The table covers 10 crystals of space group Pm-3m. Its columns give the volume per atom and band gap, computed with PBEsol+D3 in SIESTA 5.4.2. Mean atomic mass comes from the chemical formula alone. No calculation was needed for it.

| crystal | volume per atom (Å³) | mean atomic mass (u) | band gap (eV) |
|---|---|---|---|
| Ca3SnO | 21.4 | 51 | 0.00 |
| Ca3GeO | 20.1 | 42 | 0.00 |
| Rb4Cl3F | 32.3 | 58 | 4.59 |
| KNa3H4 | 15.8 | 14 | 2.76 |
| K3AuO | 27.1 | 66 | 0.37 |
| K3NaH4 | 19.8 | 18 | 2.01 |
| Na3SI | 28.6 | 46 | 2.54 |
| Rb4ClF3 | 26.0 | 54 | 5.17 |
| Mg3PbF8 | 11.9 | 36 | 4.06 |
| Mg4Se3O | 18.0 | 44 | 1.47 |

Of all the crystals here, Rb4Cl3F has the largest volume per atom: 32.3 Å³. At the other end sits Mg3PbF8, with 11.9 Å³. Compare the mean atomic mass with the volume per atom. In most cases the crystal whose mean atomic mass is higher also has the larger volume per atom. Rb4ClF3 is an exception. Its mean atomic mass is higher than that of Na3SI (54 u against 46 u). Yet its volume per atom is smaller: 26.0 Å³ against 28.6 Å³.

Band gaps from PBEsol+D3 are usually smaller than measured ones.